The distance to the site's neighbours and change in volume per atom of 10 point defects in crystals that contain silicon are given below. These values come from calculations with r2SCAN in VASP 6.6.1.

\begin{tabular}{lrrrr}
\hline
crystal & crystal structure & defect & mean distance to neighbours (Å) & change in volume (\%) \\
\hline
Si3C & P-4m2 & 3.33\% Sb & 2.466 & 1.6 \\
SiGeSn & P3m1 & Tl-doped, cell of 24 atoms & 2.621 & 0.1 \\
Sr3SiO & Pnma & 25\% P & 2.852 & 9.5 \\
Si3Ge4Sn & Pmm2 & 12.5\% As & 2.558 & 0.4 \\
PdSi & P2\_13 & Ge-doped, cell of 32 atoms & 2.842 & 0.8 \\
Si4GeSn2C5 & Cm & 25\% B & 1.791 & -6.4 \\
Si3Ge2 & R-3m & P-doped, cell of 30 atoms & 2.367 & -0.8 \\
LaRuSi & P4/nmm & Sb-doped, cell of 24 atoms & 2.667 & 1.9 \\
SrSi2 & P4\_132 & 6.25\% Ge & 2.461 & 0.8 \\
Si5GeC4 & Cm & 12.5\% N & 1.937 & -0.9 \\
\hline
\end{tabular}

- Of all the crystals, Sr3SiO with 25% P has the largest change in volume per atom, with 9.5 %. At the other end stands Si4GeSn2C5 with 25% B, with −6.4 %.
- A tendency appears when we sort by the change in volume per atom. As the change in volume per atom becomes larger, the distance to the site's neighbours mostly becomes larger.
- An exception to the trend: SrSi2 with 6.25% Ge has a larger change in volume per atom than Tl-doped SiGeSn (0.8 % against 0.1 %), but a smaller distance to the site's neighbours (2.461 Å against 2.621 Å).